This table holds the minimum direct gap, mean nearest-neighbour distance and formation energy that I calculated for 8 crystals that contain germanium. The calculations were done with r2SCAN in VASP. The column with the mean atomic mass comes from the formulas, not from the calculations.

| crystal | mean atomic mass (u) | minimum direct gap (eV) | mean nearest-neighbour distance (Å) | formation energy (eV/atom) |
|---|---|---|---|---|
| Ge3SnO8 (P2) | 38.72 | 2.4 | 1.887 | −1.8158 |
| Hf4NiPt3Ge4 (R3m) | 137.37 | 1.5 | 2.588 | −1.0073 |
| Si2Ge (Imm2) | 42.93 | 1.3 | 2.369 | 0.0110 |
| ScAuGe (half-Heusler) | 104.85 | 1.0 | 2.701 | −0.7864 |
| Sc2GeTe2Se2 (Imm2) | 82.24 | 0.7 | 2.702 | −1.1161 |
| SiGe (Ama2) | 50.36 | 0.7 | 2.378 | 0.0141 |
| Si7Ge (P-43m) | 33.65 | 0.6 | 2.363 | 0.0048 |
| GeSnSeS3 (Ima2) | 61.08 | 0.5 | 2.477 | −0.3274 |

Of all the crystals, Sc2GeTe2Se2 has the largest mean nearest-neighbour distance, at 2.702 Å, and Ge3SnO8 has the smallest, at 1.887 Å. Sorting by mean nearest-neighbour distance shows a tendency: the crystals with a larger mean nearest-neighbour distance mostly have a higher mean atomic mass. An exception is Sc2GeTe2Se2: its mean nearest-neighbour distance (2.702 Å) is larger than that of Hf4NiPt3Ge4 (2.588 Å), yet its mean atomic mass (82.24 u) is lower than that of Hf4NiPt3Ge4 (137.37 u). These calculations do not show whether all of these crystals can be made, and some of them exist only on paper.